**Table of density, mean nearest-neighbour distance, formation energy and density of states near the Fermi level for crystals that contain hafnium**

The table below lists the density, mean nearest-neighbour distance, formation energy and density of states near the Fermi level of 16 crystals that contain hafnium, calculated with r2SCAN in VASP.

\begin{tabular}{lrrrr}
\hline
crystal & density (g/cm³) & mean nearest-neighbour distance (Å) & formation energy (eV/atom) & DOS within 0.2 eV of the Fermi level (states/eV per atom) \\
\hline
ScHf2Nb (Pmm2) & 9.55 & 3.0456 & 0.08 & 0.8 \\
HfMo2 (cubic Laves) & 11.45 & 2.8211 & -0.17 & 0.5 \\
ZrHf2NbSi4 (Pmm2) & 7.85 & 2.6596 & -0.46 & 0.4 \\
Hf2MoSi6 (I4/mmm) & 7.64 & 2.6355 & -0.34 & 0.3 \\
Hf2SiGe (Pmc2\_1) & 10.89 & 2.6185 & -0.76 & 0.2 \\
ZrHfSi3 (Cc) & 7.24 & 2.5739 & -0.56 & 0.4 \\
Zr2HfNbSi4 (Pm) & 6.98 & 2.5628 & -0.85 & 0.4 \\
Hf2TlC (P6\_3/mmc) & 13.47 & 2.4848 & -0.77 & 0.2 \\
HfNiGe2 (Pmn2\_1) & 9.92 & 2.4654 & -0.36 & 0.4 \\
Hf4BC3 (Pm-3m) & 12.36 & 2.3378 & -0.98 & 0.3 \\
ZrHf3C4 (Pmmm) & 11.12 & 2.3197 & -1.15 & 0.1 \\
ZrHf2CN2 (Imm2) & 11.25 & 2.2618 & -1.77 & 0.2 \\
ZrHf4N5 (Immm) & 12.53 & 2.2439 & -1.99 & 0.3 \\
Hf3TiCN3 (P4mm) & 11.68 & 2.1812 & -1.80 & 0.3 \\
HfTiNb2N4 (P2/m) & 9.12 & 2.1718 & -1.59 & 0.4 \\
HfB2 (P6/mmm) & 11.24 & 2.0424 & -1.08 & 0.1 \\
\hline
\end{tabular}

As a rule, the formation energy and the mean nearest-neighbour distance go up together here, though not in every case. HfNiGe2 does not fit this tendency. Its formation energy is higher than that of Hf2SiGe (-0.36 eV/atom against -0.76 eV/atom), yet its mean nearest-neighbour distance is smaller (2.4654 Å against 2.6185 Å). The formation energy ranges from -1.99 eV/atom for ZrHf4N5 up to 0.08 eV/atom for ScHf2Nb.

Not every crystal here has necessarily been made. Calculations like these cannot tell which ones can be, and some exist only on paper.